# Computed effective electron mass, band gap and effective hole mass of crystals that contain sulfur

Listed below are 12 crystals that contain sulfur together with their effective electron mass, band gap and effective hole mass. These quantities were computed with GLLB-SC, and the calculations were run in GPAW. Structural relaxation preceded these calculations and was performed with PBEsol. Unlike the other quantities, the mean atomic mass is determined by the formula alone and was not calculated.

\begin{tabular}{lrrrrr}
\hline
crystal & structure & electron mass (mₑ) & band gap (eV) & mean atomic mass (u) & hole mass (mₑ) \\
\hline
Cd3TeSeS & Pmm2 & 0.11 & 1.2 & 96 & 0.26 \\
CdHgSnSe2S2 & C2 & 0.17 & 1.8 & 93 & 0.37 \\
Cd3Se2S & Imm2 & 0.12 & 1.7 & 88 & 0.28 \\
CdSn2PbS4 & C2/m & 0.30 & 0.9 & 86 & 0.26 \\
MgHgSnSe2S2 & C2 & 0.24 & 2.5 & 81 & 0.53 \\
Zn2Cd2Se3S & Fmm2 & 0.12 & 1.9 & 78 & 0.29 \\
Zn3HgSe2S2 & Amm2 & 0.12 & 1.7 & 77 & 0.28 \\
Cs2S3 & Cmc2\_1 & 0.75 & 2.9 & 72 & 4.44 \\
Zn5CdTeSeS4 & Cm & 0.16 & 1.9 & 65 & 0.51 \\
ZnS & zinc blende & 0.20 & 3.7 & 49 & 0.41 \\
AlInS3 & R3c & 0.22 & 3.3 & 48 & 0.72 \\
LiHS & Pmc2\_1 & 0.54 & 5.9 & 13 & 1.10 \\
\hline
\end{tabular}

Crystals with a larger effective hole mass generally have a larger effective electron mass as well, although the relation is not strict. One deviation concerns Zn5CdTeSeS4 and CdSn2PbS4. The effective hole mass is larger for Zn5CdTeSeS4, at 0.51 mₑ against 0.26 mₑ, but the effective electron mass of Zn5CdTeSeS4, 0.16 mₑ, is smaller than that of CdSn2PbS4, 0.30 mₑ. On average, the effective electron mass is 0.15 mₑ for the 7 crystals that contain selenium and 0.40 mₑ for the others. The values of the effective electron mass span the interval between 0.11 mₑ, found for Cd3TeSeS, and 0.75 mₑ, found for Cs2S3.